# Exercise: band gaps across crystals that contain scandium

In this exercise we work with 9 crystals that contain scandium, whose band gaps were computed at the LDA level in Quantum ESPRESSO. The crystal structures used here had previously been relaxed with PBE+D3(BJ). The mean atomic mass is not a calculated result: it follows directly from the formula.

```
crystal,structure,mean atomic mass (u),band gap (eV)
ScNbCl8,P2,42.1,1.49
YScCl6,R3,43.3,3.75
ScTaCl8,P2,51.0,1.97
ScNbBr2N2,Pmm2,54.3,0.78
ScCuBr2Cl2,Cm,56.5,0.65
ScSe,P-3m1,62.0,0.00
Sc2GeTe2Se2,R-3m,82.2,0.00
ScSbTe2S,Cm,90.8,0.00
ScSbTe2Se,R3m,100.2,0.00
```

- As a rule, though not without exceptions, a larger band gap goes with a lower mean atomic mass in this table.
- Against the tendency, YScCl6 combines a larger band gap than ScNbCl8 (3.75 eV against 1.49 eV) with a mean atomic mass that is higher (43.3 u against 42.1 u).
- The 4 crystals that contain chlorine have a mean band gap of 1.97 eV. The others average 0.16 eV.